### Point defects in crystals that contain oxygen and their calculated maximum atomic spin moment and maximum gap near the Fermi level

LDA calculations with GPAW 26.7.0 were performed for 19 point defects in crystals that contain oxygen, and the resulting maximum atomic spin moment and maximum gap near the Fermi level are given in the table. The geometries used here were obtained from an earlier relaxation with PBE.

| crystal | crystal structure | defect | max. spin moment of an atom (μB) | max. gap near the Fermi level (eV) |
|---|---|---|---|---|
| SiO2 | P3_121 | 11.1% B | 0.15 | 5.3 |
| MgBe3O4 | Cm | Be vacancy (site 3 of 3), cell of 31 atoms | 0.34 | 4.3 |
| ZrHf3O8 | I-42m | Li interstitial, cell of 25 atoms | 0.48 | 4.0 |
| Si2GeO6 | C2 | 16.7% H | 0.21 | 3.6 |
| ZrHfO4 | P-4m2 | Zr vacancy, +2.4% biaxial strain in the (001) plane, cell of 23 atoms | 0.38 | 3.5 |
| Li2TaNbO6 | R3 | Sn-doped, cell of 40 atoms | 0.06 | 3.4 |
| AlGaO3 | Cm | Ga vacancy (6-fold site), cell of 29 atoms | 0.29 | 3.1 |
| Al3GaO6 | R3 | Ge-doped, cell of 40 atoms | 0.24 | 3.1 |
| KSrCO3F | Amm2 | Bi-doped, +2% biaxial strain in the (11-20) plane, cell of 28 atoms | 0.30 | 2.6 |
| CdAl2O4 | spinel | Al vacancy, cell of 27 atoms | 0.26 | 2.1 |
| Na3BrO | Pm-3m | 25% S | 0.18 | 2.0 |
| Zn2Al3InO8 | Cm | Al vacancy (site 1 of 3), cell of 27 atoms | 0.31 | 1.9 |
| TiWBi2O8 | C2 | Bi vacancy (site 1 of 2), cell of 23 atoms | 0.29 | 1.8 |
| SrTi2PbO6 | Pmm2 | 8.33% N | 0.24 | 1.3 |
| NbVO5 | Cc | 10% N | 0.25 | 1.1 |
| FeH4Cl2O2 | C2/m | O vacancy, cell of 35 atoms | 3.46 | 1.0 |
| TiO2 | I4_1/amd | 25% N, +2.4% biaxial strain in the (001) plane | 0.26 | 0.9 |
| BaSrTi2O6 | Cm | 16.7% N | 0.28 | 0.9 |
| Au2O3 | Fdd2 | 16.7% N | 0.33 | 0.7 |

The maximum gap near the Fermi level and the maximum atomic spin moment of the listed crystals do not appear to be correlated in any clear way. The maximum atomic spin moments range from 0.06 μB for Sn-doped Li2TaNbO6 to 3.46 μB for the O vacancy in FeH4Cl2O2.